The table lists the minimum direct gaps of 12 crystals that contain antimony, calculated with PBE0@PBE in GPAW. All structures were relaxed with PBEsol before these calculations. The formula alone fixes the mean atomic mass, so it is not a calculated result.

```
crystal      structure  minimum direct gap (eV)  mean atomic mass (u)
Li3Sb            Fm-3m                     3.80                    36
K2NbSbO6          Pmm2                     3.86                    39
Al3SbAs2          P3m1                     1.71                    59
Li5SbO           F-43m                     2.11                    25
Li2BiSbO6           R3                     4.13                    44
Al2SbAs           P3m1                     1.57                    63
Ga3SbAs2          Imm2                     1.33                    80
AlIn2Sb3          P3m1                     1.60                   104
Al3Ga2InSb6         Cm                     1.87                    89
Ta2NbSbO10          Pm                     4.63                    53
KMgSb           P6_3mc                     1.87                    62
TaSbO5            I4mm                     4.58                    55
```

In most pairs of crystals, the one with the higher mean atomic mass has the smaller minimum direct gap. Ta2NbSbO10 breaks the pattern relative to Li5SbO. Its mean atomic mass is higher (53 u against 25 u), and still its minimum direct gap is larger (4.63 eV against 2.11 eV). A further counterexample comes from TaSbO5 and Li3Sb. The mean atomic mass of TaSbO5 (55 u) exceeds that of Li3Sb (36 u), yet TaSbO5 has a minimum direct gap of 4.58 eV, which is larger than the 3.80 eV of Li3Sb. Of all entries, Ta2NbSbO10 reaches the largest minimum direct gap (4.63 eV), while Ga3SbAs2 stays at the smallest (1.33 eV).